### Computed degree of spin polarisation near the Fermi level, density of states near the Fermi level and maximum atomic spin moment, crystals that contain iron

The table below lists the degree of spin polarisation near the Fermi level, density of states near the Fermi level and maximum atomic spin moment of 10 crystals that contain iron, which we calculate with LDA in VASP. We relax the crystal structures with PBEsol before these calculations.

| crystal | structure | degree of spin polarisation (%) | DOS within 0.2 eV of the Fermi level (states/eV per atom) | max. spin moment of an atom (μB) |
|---|---|---|---|---|
| Ca2FePbO6 | I4/m | 77.9 | 0.56 | 1.84 |
| Fe4Co3Pt | Im-3m | 74.3 | 1.27 | 2.65 |
| FePd | R-3m | 65.0 | 0.86 | 2.78 |
| AlFe3H | Pm-3m | 58.7 | 0.98 | 1.99 |
| Mn3Fe5 | Cmm2 | 34.0 | 1.41 | 2.06 |
| Fe3Sn | P6_3/mmc | 31.6 | 0.79 | 2.07 |
| MnFeNi3Pd3 | P4mm | 30.8 | 0.75 | 3.51 |
| FeSe | NiAs type | 27.4 | 1.11 | 1.56 |
| Fe3Ge | P6_3/mmc | 19.5 | 1.03 | 1.94 |
| Fe4N | R-3m | 16.2 | 1.36 | 2.16 |

Across the table, maximum atomic spin moment and degree of spin polarisation near the Fermi level vary without a clear pattern between them. The maximum atomic spin moment ranges from 1.56 μB for FeSe to 3.51 μB for MnFeNi3Pd3.